The following 14 films with (010) faces were calculated with PET-OMAD-S. The program was UPET 0.3.1. The table shows their surface energy and mean nearest-neighbour distance.

\begin{tabular}{lrrrr}
\hline
crystal & crystal structure & film & surface energy (J/m²) & mean nearest-neighbour distance (Å) \\
\hline
Na2Zn2S3(010) & P2\_1/c & 10.6 Å & 0.411 & 2.399 \\
Cu2GeS3(010) & Cc & 5.6 Å & 0.433 & 2.220 \\
ZnCd2SeS2(010) & Imm2 & 18.2 Å & 0.434 & 2.398 \\
Ge3SnTe4(010) & Cm & 10.6 Å & 0.449 & 2.780 \\
AlGa3InAs5(010) & Cm & 4.1 Å & 0.550 & 2.431 \\
Nb2S5(010) & Pmmn & 7.5 Å & 0.602 & 2.280 \\
Ba2Si3Ge(010) & Imm2 & 4.7 Å & 0.644 & 2.661 \\
PdBi2(010) & C2/m & 8.7 Å & 0.678 & 2.755 \\
PdSi(010) & Pnma & 5.2 Å & 1.491 & 2.393 \\
HfMoAs4(010) & Cm & 5.0 Å & 1.576 & 2.551 \\
AlGaIn2N4(010) & Cm & 5.0 Å & 1.669 & 1.926 \\
SiO2(010) & Pna2\_1 & 7.1 Å & 1.985 & 1.585 \\
OsP2(010) & Pnnm & 8.8 Å & 2.034 & 2.255 \\
ZrHfSi2(010) & P2\_1/m & 3.8 Å & 2.050 & 2.532 \\
\hline
\end{tabular}

The table gives no sign of a clear link between the mean nearest-neighbour distance and the surface energy. In mean nearest-neighbour distance, Na2Zn2S3(010) and PdSi(010) are nearly alike, at 2.399 Å and 2.393 Å. In surface energy they differ clearly, at 0.411 J/m² and 1.491 J/m².